Calculated mean nearest-neighbour distance and band gap of crystals of space group F-43m that contain sulfur

In this round I calculated mean nearest-neighbour distance and band gap for 15 crystals of space group F-43m that contain sulfur using the unnamed code with r2SCAN, and I list the values here. The mean atomic mass in the table is not a calculated result. It follows directly from the formula of each crystal.

| crystal | mean nearest-neighbour distance (Å) | band gap (eV) | mean atomic mass (u) |
|---|---|---|---|
| TaTeS | 2.58 | 0.000 | 114 |
| NbTeS | 2.59 | 0.000 | 84 |
| MoTeS | 2.52 | 0.000 | 85 |
| CsHgMoS4 | 2.60 | 0.000 | 80 |
| LiTi4CuS8 | 2.33 | 0.000 | 37 |
| PtTeS | 2.50 | 0.801 | 118 |
| CsInMoS4 | 2.66 | 0.966 | 67 |
| MgIn4HgS8 | 2.55 | 1.377 | 67 |
| CsCuMoS4 | 2.48 | 1.676 | 60 |
| CsLiMoS4 | 2.51 | 1.808 | 52 |
| CsAgMoS4 | 2.55 | 2.066 | 66 |
| HgSO4 | 1.59 | 2.290 | 49 |
| ZnSO4 | 1.54 | 5.267 | 27 |
| CaSO4 | 1.59 | 5.722 | 23 |
| BeSO4 | 1.48 | 6.762 | 18 |

I see a general tendency for a higher mean atomic mass to go with a smaller band gap. The trend does not hold for MgIn4HgS8 and LiTi4CuS8. Although the mean atomic mass of MgIn4HgS8 is higher (67 u compared with 37 u), its band gap of 1.377 eV is larger than the 0.000 eV of LiTi4CuS8.